## Computed volume per atom, band gap, lattice parameter c and formation energy for crystals of space group R3m that contain selenium

Here we look at 6 crystals of space group R3m that contain selenium. For each one, the volume per atom, band gap, lattice parameter c and formation energy were computed with r2SCAN+SOC, using the unnamed plane-wave code, and the results are collected in the table.

| crystal | volume per atom (Å³) | band gap (eV) | c (Å) | formation energy (eV/atom) |
|---|---|---|---|---|
| ZnPbSeS | 28.3 | 1.0 | 23.96 | −0.576 |
| ZnAlSbSe | 26.2 | 0.4 | 20.38 | −0.526 |
| Sn4TeSeS6 | 25.5 | 0.4 | 18.03 | −0.432 |
| ZnCdSeS | 24.0 | 1.6 | 20.03 | −0.840 |
| ZnAlPSe | 21.5 | 2.4 | 19.34 | −0.788 |
| ZnAlSeN | 15.6 | 0.0 | 18.29 | −0.714 |

Sort the rows by lattice parameter c and the volume per atom mostly climbs along with it, so a larger lattice parameter c usually means a larger volume per atom. The trend breaks for ZnAlPSe and Sn4TeSeS6: ZnAlPSe has a larger lattice parameter c (19.34 Å, against 18.03 Å for Sn4TeSeS6), but the volume per atom of ZnAlPSe is smaller, at 21.5 Å³ against 25.5 Å³. Of all the crystals listed, ZnPbSeS has the largest volume per atom and ZnAlSeN the smallest volume per atom, with 28.3 Å³ and 15.6 Å³.